We calculate the Debye temperature, longitudinal speed of sound and shear modulus of 11 crystals that contain selenium with PBEsol, using VASP, and collect the results below.

| crystal | elastic Debye temperature (K) | longitudinal speed of sound (km/s) | shear modulus (GPa) |
|---|---|---|---|
| ZrSe (WC type) | 408 | 5.727 | 80.0 |
| Ru2SnSeS2 (Pc) | 420 | 5.760 | 80.0 |
| MnSe (rock salt) | 310 | 4.143 | 37.6 |
| Li6SeS2 (I4/mmm) | 496 | 6.143 | 31.0 |
| Pb2SeS (Pmn2_1) | 213 | 3.423 | 29.9 |
| NbCu3Te3Se (R3m) | 222 | 3.325 | 24.2 |
| Te5Se (P1) | 194 | 3.142 | 21.9 |
| MgZnTeSe (Pmm2) | 221 | 3.998 | 17.8 |
| Cd5TeSe2S2 (Imm2) | 189 | 3.688 | 15.9 |
| Cd2TeSe (Pmn2_1) | 169 | 3.374 | 14.6 |
| SnSe2 (Pbca) | 88 | 2.511 | 3.4 |

A higher longitudinal speed of sound usually goes with a higher Debye temperature in this set. The trend fails for Cd5TeSe2S2 against NbCu3Te3Se: Cd5TeSe2S2 leads in longitudinal speed of sound (3.688 km/s against 3.325 km/s), but its Debye temperature is lower (189 K against 222 K). For the 5 crystals that contain tellurium, the longitudinal speed of sound averages 3.505 km/s. The rest average 4.618 km/s. Li6SeS2 has the highest longitudinal speed of sound in the table, at 6.143 km/s, and SnSe2 the lowest, at 2.511 km/s.